Calculated defect formation energy and maximum shift of a host atom of point defects in crystals that contain silicon

For 11 point defects in crystals that contain silicon, defect formation energy and maximum shift of a host atom were computed at the PET-OMat-S+D3(BJ) level using UPET and are summarized in the table.

\begin{tabular}{lrrrr}
\hline
crystal & crystal structure & defect & defect formation energy (eV) & max. shift of a host atom (Å) \\
\hline
SiO2 & C222\_1 & Si vacancy, cell of 35 atoms & 14.13 & 1.049 \\
TiSiC2 & R3m & C interstitial, cell of 29 atoms & 1.48 & 0.426 \\
CoSi & P2\_13 & B interstitial, cell of 33 atoms & 3.06 & 0.298 \\
Si2GeN4 & Imma & H interstitial, cell of 29 atoms & 1.38 & 0.269 \\
Si4PbC5 & I-4 & Si vacancy, cell of 29 atoms & 7.82 & 0.250 \\
Si3PbC4 & Pmm2 & C vacancy (next to 2 Si), cell of 31 atoms & 0.28 & 0.228 \\
SiC & P6\_3mc & C-on-Si antisite (site 3 of 3), cell of 48 atoms & 3.18 & 0.223 \\
ZrHfSi2O8 & I-4 & Si vacancy (site 1 of 2), cell of 23 atoms & 13.89 & 0.190 \\
ZnSiN2 & P3m1 & N vacancy (next to 3 Si and 1 Zn), cell of 35 atoms & 4.58 & 0.185 \\
SiGe5N8 & I-4 & N vacancy (next to 2 Ge and 1 Si), cell of 27 atoms & 3.13 & 0.138 \\
Si3Ge3N8 & P-6 & N vacancy (next to 3 Ge), cell of 27 atoms & 2.73 & 0.101 \\
\hline
\end{tabular}

No clear relation between maximum shift of a host atom and defect formation energy is apparent in this set. The defect formation energy of the Si vacancy in SiO2, 14.13 eV, is the maximum of the set. The minimum, 0.28 eV, belongs to the C vacancy in Si3PbC4.